# Crystals of space group Cmcm: calculated effective hole mass, volume per atom and density

Listed below are 11 crystals of space group Cmcm together with their effective hole mass, volume per atom and density, as calculated with PBEsol using GPAW. Unlike the other columns, the mean atomic mass is obtained from the formula rather than from the calculations.

| crystal | hole mass (mₑ) | mean atomic mass (u) | volume per atom (Å³) | density (g/cm³) |
|---|---|---|---|---|
| Sn2IF3 | 0.6 | 70 | 21.737 | 5.364 |
| NaY2CuS4 | 0.6 | 49 | 20.876 | 3.903 |
| CsAuSe | 0.8 | 136 | 35.433 | 6.387 |
| SnSbClO2 | 0.8 | 62 | 17.467 | 5.854 |
| Li2AuCl3 | 1.1 | 53 | 18.419 | 4.766 |
| CsCu2I3 | 1.1 | 107 | 34.807 | 5.095 |
| LiAgS | 1.1 | 49 | 18.446 | 4.407 |
| CsAg2BrCl2 | 1.4 | 83 | 30.396 | 4.548 |
| CsSrCl3 | 1.6 | 65 | 33.048 | 3.285 |
| NaBBr4 | 2.2 | 59 | 30.250 | 3.233 |
| NaMgVO4 | 2.6 | 23 | 11.902 | 3.233 |

A crystal with a higher density usually has a smaller effective hole mass, with some exceptions. CsCu2I3 and NaY2CuS4 run against this tendency. CsCu2I3 has the higher density of the two (5.095 g/cm³ and 3.903 g/cm³), while its effective hole mass is larger (1.1 mₑ and 0.6 mₑ). CsAuSe and Sn2IF3 form a further exception: the higher density belongs to CsAuSe (6.387 g/cm³ compared with 5.364 g/cm³), yet its effective hole mass is larger (0.8 mₑ compared with 0.6 mₑ). Splitting the table by whether the crystals contain sodium gives a mean effective hole mass of 1.8 mₑ for those 3 and 1.1 mₑ for the rest.